**Table of effective electron mass, minimum direct gap and mean nearest-neighbour distance, crystals of four elements**

We calculated effective electron mass, minimum direct gap and mean nearest-neighbour distance for 10 crystals of four elements. The runs used optB88-vdW in VASP. Results are in the table.

```
crystal,electron mass (mₑ),minimum direct gap (eV),mean nearest-neighbour distance (Å)
AlInCu2Te4 (I-4),0.050,0.41,2.640
GeBi3SbTe7 (P3m1),0.129,0.38,3.085
Cs2SnPbCl6 (P4/mmm),0.238,1.34,3.021
GeBi3SbS7 (P3m1),0.242,0.58,2.760
AlGaCu2O4 (P-3m1),0.533,2.10,1.897
K3NaTe2O8 (P-3m1),0.555,2.37,2.052
AlBAsN (Amm2),0.558,2.24,1.675
NaLaTi2O6 (P4/mmm),0.654,2.14,2.093
Ba2ZrTiO6 (P4/mmm),0.725,1.96,2.194
Sc2TaNbO8 (P2),1.988,3.64,1.959
```

The effective electron mass of Sc2TaNbO8 is the largest in the set (1.988 mₑ). The effective electron mass of AlInCu2Te4 is the smallest (0.050 mₑ). Sorting by effective electron mass roughly sorts by minimum direct gap too. A larger effective electron mass mostly means a larger minimum direct gap. Ba2ZrTiO6 and K3NaTe2O8 go against this. Ba2ZrTiO6 has the larger effective electron mass (0.725 mₑ against 0.555 mₑ), yet its minimum direct gap is smaller: 1.96 eV against 2.37 eV. Grouped by whether they contain oxygen: mean effective electron mass is 0.891 mₑ for the 5 that do and 0.243 mₑ for those that do not.